Here are 13 crystals that contain sulfur with their volume per atom and density. Every value comes from a PBE calculation in VASP.

```
crystal,structure,volume per atom (Å³),density (g/cm³)
SrIn2Te2S2,C2/m,32.65,4.62
Cd2S,P1,26.80,5.30
In2S,P6/mmm,26.42,5.48
NbVS3,P4mm,25.75,3.10
CaSi2S2,P4_2/nmc,24.60,2.17
SnTeS4,P2/m,24.38,4.25
HgS2,I4/mmm,24.15,6.07
Mg2BeS3,Pmm2,23.66,1.80
ZrBiS3,R-3c,22.96,5.73
BeTeS4,I-42m,20.08,3.65
Zr2S,antifluorite,19.84,5.99
V2SiS3,P4mm,16.26,3.85
MnS,zinc blende,15.57,4.64
```

Plot density against volume per atom for this set and you get a scatter without an obvious trend. To get the density, divide the mean atomic mass in u by the volume per atom in Å³, then multiply by 1.6605 to convert to g/cm³. CaSi2S2 and HgS2 match in volume per atom, 24.60 Å³ to 24.15 Å³, yet differ clearly in density, 2.17 g/cm³ to 6.07 g/cm³.